## Calculated mean nearest-neighbour distance, density of states near the Fermi level and density for crystals of space group P4/nmm

Using the unnamed code and the PBEsol method, we computed the mean nearest-neighbour distance, density of states near the Fermi level and density for 20 crystals of space group P4/nmm, and the table gathers them in one place.

```
crystal   mean nearest-neighbour distance (Å)  DOS within 0.2 eV of the Fermi level (states/eV per atom)  density (g/cm³)
YScSb                                   3.052                                                      0.857            5.719
CaMnBi2                                 3.013                                                      0.641            8.251
ThAs2                                   2.930                                                      0.363            9.073
BaGa2                                   2.919                                                      0.285            5.685
NaSiSn                                  2.850                                                      0.300            3.598
NaCdSi                                  2.843                                                      0.392            4.027
NaAlGa                                  2.803                                                      0.381            3.117
LiZnSb                                  2.768                                                      0.075            5.346
Nb2Pd                                   2.731                                                      0.825            9.751
CaCu2Sn2                                2.712                                                      0.401            6.545
ScTiSi                                  2.705                                                      0.865            3.802
ThPt2Ge2                                2.630                                                      0.393           13.639
CaNiGe                                  2.581                                                      0.716            5.082
LaFeSi                                  2.530                                                      0.889            6.437
SmCoSbF                                 2.477                                                      2.643            8.134
TiVSi                                   2.456                                                      0.763            5.023
LaNiPO                                  2.289                                                      0.378            6.330
NbAlC                                   2.075                                                      0.441            5.583
CaGaN                                   2.027                                                      0.145            4.415
LuNiBC                                  1.842                                                      0.196            9.574
```

The density of states near the Fermi level ranges from 0.075 states/eV per atom for LiZnSb up to 2.643 states/eV per atom for SmCoSbF. Among these crystals, no consistent link between the density of states near the Fermi level and the density stands out. NaCdSi and ThPt2Ge2 are a near match in density of states near the Fermi level (0.392 states/eV per atom and 0.393 states/eV per atom) but not in density, which is 4.027 g/cm³ for NaCdSi and 13.639 g/cm³ for ThPt2Ge2. If we separate the 3 crystals that contain antimony from the rest, the mean density of states near the Fermi level comes to 1.192 states/eV per atom for that group and 0.493 states/eV per atom for the others.